Longitudinal speed of sound and volume per atom across crystals of space group P4/mmm

Below you'll find longitudinal speed of sound and volume per atom for 9 crystals of space group P4/mmm. These are calculated values. I used the unnamed code with PBE. The mean atomic mass is not a result of the runs. It comes from the formula.

```
crystal    longitudinal speed of sound (km/s)  volume per atom (Å³)  mean atomic mass (u)
AuPd                                     3.71                16.576                151.69
ScHfN2                                   7.21                11.555                 62.87
NaBi                                     2.72                29.146                115.98
KLaNb2O6                                 7.11                13.343                 45.98
CaMgZr2P4                                6.58                19.727                 46.34
InPt5Pb                                  3.62                18.599                185.35
TiAu2MoO6                                5.30                12.118                 63.38
CaMgTi2P4                                6.93                18.016                 35.50
CaMgHf2P4                                5.52                19.396                 68.16
```

Mean atomic mass and longitudinal speed of sound tend to go opposite ways. Where the mean atomic mass is higher, the longitudinal speed of sound is usually lower. CaMgTi2P4 and ScHfN2 are a counterexample. With 62.87 u against 35.50 u, ScHfN2 has the higher mean atomic mass. But its longitudinal speed of sound is higher: 7.21 km/s, against 6.93 km/s for CaMgTi2P4.